Scandium vacancies and their maximum shift of a host atom and density of states near the Fermi level

Below, the table shows the maximum shift of a host atom and density of states near the Fermi level of 10 scandium vacancies, as we calculate them with PBEsol in Quantum ESPRESSO 7.5.

| crystal | crystal structure | defect | max. shift of a host atom (Å) | DOS within 0.4 eV of the Fermi level (states/eV per atom) |
|---|---|---|---|---|
| ScAs | rock salt | Sc vacancy, cell of 31 atoms | 0.026 | 0.3 |
| ScIn3 | Cu3Au type | Sc vacancy, cell of 31 atoms | 0.063 | 0.5 |
| YSc | WC type | Sc vacancy, −2.4% biaxial strain in the (0001) plane, cell of 35 atoms | 0.065 | 1.7 |
| ScNbC2 | R-3m | Sc vacancy, +1% biaxial strain in the (0001) plane, cell of 27 atoms | 0.066 | 0.3 |
| ScTiN2 | R-3m | Sc vacancy, cell of 27 atoms | 0.084 | 0.2 |
| ScAg | CsCl type | Sc vacancy, cell of 31 atoms | 0.103 | 0.9 |
| ScAl2 | cubic Laves | Sc vacancy, cell of 23 atoms | 0.120 | 0.5 |
| ScN | rock salt | Sc vacancy, cell of 31 atoms | 0.125 | 0.3 |
| Sc5Si3 | P6_3/mcm | Sc vacancy (15-fold site), cell of 31 atoms | 0.173 | 0.8 |
| LiSc2Co | Heusler | Sc vacancy, cell of 31 atoms | 0.987 | 0.8 |

At 0.987 Å, the maximum shift of a host atom of the Sc vacancy in LiSc2Co is the largest maximum shift of a host atom in the table. The smallest maximum shift of a host atom belongs to the Sc vacancy in ScAs, with 0.026 Å. For this set of crystals, knowing the density of states near the Fermi level tells us little about the maximum shift of a host atom.